## Table of outward shift of the neighbours and maximum shift of a host atom for point defects in crystals that contain silicon

This entry recorded the outward shift of the neighbours and maximum shift of a host atom of 9 point defects in crystals that contain silicon. All values were calculated at the GFN1-xTB level with tblite.

```
crystal,crystal structure,defect,mean outward shift of neighbours (Å),max. shift of a host atom (Å)
Si3GeSn2,Cm,"Sn-on-Si antisite (site 4 of 6), cell of 24 atoms",0.2,0.293
SiGe3,R-3m,"Si-on-Ge antisite (site 1 of 3), cell of 72 atoms",0.0,0.043
Si2Sn,C2/m,"Sn-on-Si antisite (next to 3 Si and 1 Sn), cell of 36 atoms",0.1,0.370
Si7SnC8,Cm,"C vacancy (site 5 of 8), cell of 31 atoms",-0.1,0.416
Si2Ge5Sn,P3m1,"Si-on-Ge antisite (site 5 of 5), cell of 32 atoms",0.0,0.084
Si3Ge4Sn3,Cm,"Ge-on-Sn antisite (site 2 of 3), cell of 30 atoms",-0.2,0.181
SiGe2Sn,Pmn2_1,"Ge-on-Si antisite, cell of 32 atoms",0.0,0.059
SiSn,Imm2,"Si-on-Sn antisite (site 3 of 3), cell of 30 atoms",-0.2,0.240
Si5SnC6,P31m,"C-on-Si antisite (site 2 of 2), cell of 36 atoms",-0.3,0.288
```

The Sn-on-Si antisite in Si3GeSn2 showed the largest outward shift of the neighbours in the table (0.2 Å), while the smallest outward shift of the neighbours, -0.3 Å, was found for the C-on-Si antisite in Si5SnC6. No clear relation between the maximum shift of a host atom and the outward shift of the neighbours appeared in this table. Although the maximum shift of a host atom of the Sn-on-Si antisite in Si3GeSn2 (0.293 Å) was close to that of the C-on-Si antisite in Si5SnC6 (0.288 Å), the outward shift of the neighbours differed markedly between them, 0.2 Å against -0.3 Å.